# Density and volume per atom in a set of crystals with the cubic perovskite structure

Here we have calculated the density and volume per atom for 11 crystals with the cubic perovskite structure, using CHGNet 0.3.0 as the method and the chgnet package as the program, and collected the results in a table. One column needs no calculation at all: the mean atomic mass comes straight from the formula of each crystal.

| crystal | density (g/cm³) | mean atomic mass (u) | volume per atom (Å³) |
|---|---|---|---|
| KTaS3 | 4.588 | 63 | 22.89 |
| YScO3 | 4.625 | 36 | 13.06 |
| MgMnO3 | 4.065 | 25 | 10.40 |
| NaTaO3 | 6.623 | 50 | 12.63 |
| KCdI3 | 4.087 | 106 | 43.25 |
| SrFeO3 | 5.299 | 38 | 12.00 |
| SrVO3 | 5.199 | 37 | 11.92 |
| TaAgO3 | 8.736 | 67 | 12.80 |
| MgTaO3 | 6.531 | 51 | 12.88 |
| BaIrO3 | 9.200 | 76 | 13.63 |
| KTaO3 | 6.808 | 54 | 13.08 |

Of all the crystals listed, KCdI3 has the largest volume per atom (43.25 Å³) and MgMnO3 the smallest (10.40 Å³). As a rule of thumb for this table, a larger volume per atom mostly comes with a higher mean atomic mass, even if not every pair of crystals follows it. We should not expect the rule to hold for every pair. For YScO3 and NaTaO3, the volume per atom values are 13.06 Å³ and 12.63 Å³, so YScO3 has the larger one, but the mean atomic mass values are 36 u and 50 u, and the mean atomic mass of YScO3 is lower. Among the crystals listed, 3 contain potassium. Their volume per atom averages 26.41 Å³, compared with 12.42 Å³ for the others.